## Bulk moduli of crystals of two elements

For 19 crystals of two elements, the bulk moduli given below were calculated with LDA using the unnamed plane-wave code. The column for mean atomic mass reflects the formula alone, not the calculations.

| crystal | structure | bulk modulus (GPa) | mean atomic mass (u) |
|---|---|---|---|
| NiTe2 | P-3m1 | 70 | 105 |
| MgZn2 | P6_3/mmc | 82 | 52 |
| CuGa2 | P4/mmm | 103 | 68 |
| HoIr | CsCl type | 153 | 179 |
| OsTe2 | Pa-3 | 153 | 148 |
| MgB2 | AlB2 type | 155 | 15 |
| Al3Pt2 | P-3m1 | 174 | 94 |
| YB6 | CaB6 type | 186 | 22 |
| Nb3Au | Cmmm | 202 | 119 |
| FeAl | CsCl type | 207 | 41 |
| Ni3Sn | Pmmn | 209 | 74 |
| Nb3Au | Pm-3n | 212 | 119 |
| ErPt3 | Pm-3m | 213 | 188 |
| NbPd | R-3m | 213 | 100 |
| Ta3Ru | Cmmm | 242 | 161 |
| Nb3Ir | Pm-3n | 250 | 118 |
| IrGa | Pm-3m | 259 | 131 |
| NbO2 | P4_2/mnm | 270 | 42 |
| Co2C | Pnnm | 311 | 43 |

Co2C has the highest bulk modulus in the table, at 311 GPa, and NiTe2 the lowest, at 70 GPa. Here mean atomic mass gives no clear indication of bulk modulus.